Calculations with PBE+U in VASP 6.6.1 provided the volume per atom and net spin moment per atom of 11 crystals that contain lithium, which are presented in the following table. Unlike the other columns, the mean atomic mass is not a result of the calculations but is obtained from the formula of each crystal.

```json
[
  {"crystal": "Li2Cr3WO8", "structure": "Cmc2_1", "mean atomic mass (u)": 34.41, "volume per atom (Å³)": 10.56, "net moment per atom (μB)": 0.143},
  {"crystal": "LiNi5O5F", "structure": "P4/mmm", "mean atomic mass (u)": 33.28, "volume per atom (Å³)": 9.27, "net moment per atom (μB)": 0.000},
  {"crystal": "LiMnInF6", "structure": "P321", "mean atomic mass (u)": 32.30, "volume per atom (Å³)": 13.08, "net moment per atom (μB)": 0.556},
  {"crystal": "LiFeCuO2", "structure": "Pnma", "mean atomic mass (u)": 31.67, "volume per atom (Å³)": 10.94, "net moment per atom (μB)": 0.000},
  {"crystal": "Li2GaNi3O6", "structure": "C2", "mean atomic mass (u)": 29.64, "volume per atom (Å³)": 9.08, "net moment per atom (μB)": 0.417},
  {"crystal": "LiVAsO4", "structure": "Cmcm", "mean atomic mass (u)": 28.11, "volume per atom (Å³)": 11.46, "net moment per atom (μB)": 0.000},
  {"crystal": "LiV7O12", "structure": "C2/m", "mean atomic mass (u)": 27.78, "volume per atom (Å³)": 10.62, "net moment per atom (μB)": 0.000},
  {"crystal": "Li4Mn3NiO8", "structure": "C2/m", "mean atomic mass (u)": 23.70, "volume per atom (Å³)": 9.23, "net moment per atom (μB)": 0.813},
  {"crystal": "Li2MnNiF7", "structure": "Imma", "mean atomic mass (u)": 23.68, "volume per atom (Å³)": 11.93, "net moment per atom (μB)": 0.545},
  {"crystal": "LiAlNiF6", "structure": "P321", "mean atomic mass (u)": 22.96, "volume per atom (Å³)": 10.44, "net moment per atom (μB)": 0.222},
  {"crystal": "Li2MnAlF7", "structure": "Imma", "mean atomic mass (u)": 20.80, "volume per atom (Å³)": 12.10, "net moment per atom (μB)": 0.000}
]
```

Taken across the table, volume per atom and net spin moment per atom vary without any evident pattern between them. Although LiNi5O5F and Li4Mn3NiO8 are close in volume per atom, at 9.27 Å³ and 9.23 Å³, their net spin moment per atom differs markedly, being 0.000 μB and 0.813 μB respectively. These calculations do not indicate whether each crystal can be produced. Some of the crystals considered exist only on paper.